For 12 crystals of space group I-4, the lattice parameter a and band gap were calculated with LAK, using VASP, and the results are collected in the following table.

```
crystal    a (Å)  band gap (eV)
Cd2SnPbP4  6.074           0.36
Ba2WTeO8   5.711           3.94
LiLaMo2O8  5.342           3.96
SiGeO4     4.973           5.32
SnSiO4     5.249           3.94
Sr2WTeO8   5.485           3.87
WPb2TeO8   5.560           3.25
AlGaCdSe4  5.916           2.37
Ca2WTeO8   5.290           3.80
LiAgB2S4   5.495           2.72
Ga2CdSe4   5.893           2.11
Al2CdSe4   5.910           2.83
```

As a rule, though not without exceptions, the lattice parameter a is smaller for those crystals whose band gap is larger. The trend does not hold for Ba2WTeO8 and Ca2WTeO8: although Ba2WTeO8 has the larger band gap of the two (3.94 eV against 3.80 eV), its lattice parameter a of 5.711 Å is larger than the 5.290 Å of Ca2WTeO8. If the crystals that contain oxygen are taken separately, 7 in number, their mean band gap is found to be 4.01 eV, compared with 2.08 eV for the remainder.